The table below lists the band gap, effective electron mass and energy above the bulk of 10 sheets that contain tellurium, as calculated with r2SCAN+D3(BJ) in VASP.

```
crystal              form  band gap (eV)  electron mass (mₑ)  energy above the bulk (J/m²)
BiSb3Te5Se   single layer           0.96               0.117                          0.32
Sb2Te3           2 layers           0.62               0.103                          0.34
Sb6Te4Se4S       2 layers           0.54               0.125                          0.33
Bi3SbTe6     single layer           1.14               0.110                          0.32
BiSb3Te4Se2  single layer           0.90               0.113                          0.32
CdMoTeO6         2 layers           3.46               1.096                          0.56
BiTeCl       single layer           2.15               0.161                          0.26
GaTeCl           2 layers           2.62               0.310                          0.25
W3MoTeS7         2 layers           1.09               0.378                          0.46
Mo3TeSeS4    single layer           1.65               0.515                          0.43
```

The effective electron mass ranged from 0.103 mₑ for Sb2Te3 to 1.096 mₑ for CdMoTeO6. A larger band gap was usually found in the crystals whose effective electron mass was larger. One exception was Sb6Te4Se4S, whose effective electron mass of 0.125 mₑ was larger than the 0.110 mₑ of Bi3SbTe6, while its band gap, 0.54 eV, was smaller than that of Bi3SbTe6, 1.14 eV. The tendency was likewise broken by W3MoTeS7 relative to BiTeCl. With 0.378 mₑ, the effective electron mass of W3MoTeS7 was larger than the 0.161 mₑ of BiTeCl, whereas the band gap of W3MoTeS7 was smaller, at 1.09 eV compared with 2.15 eV. Averaged over the 3 crystals that contain molybdenum, the effective electron mass was 0.663 mₑ, and over the remaining ones 0.148 mₑ.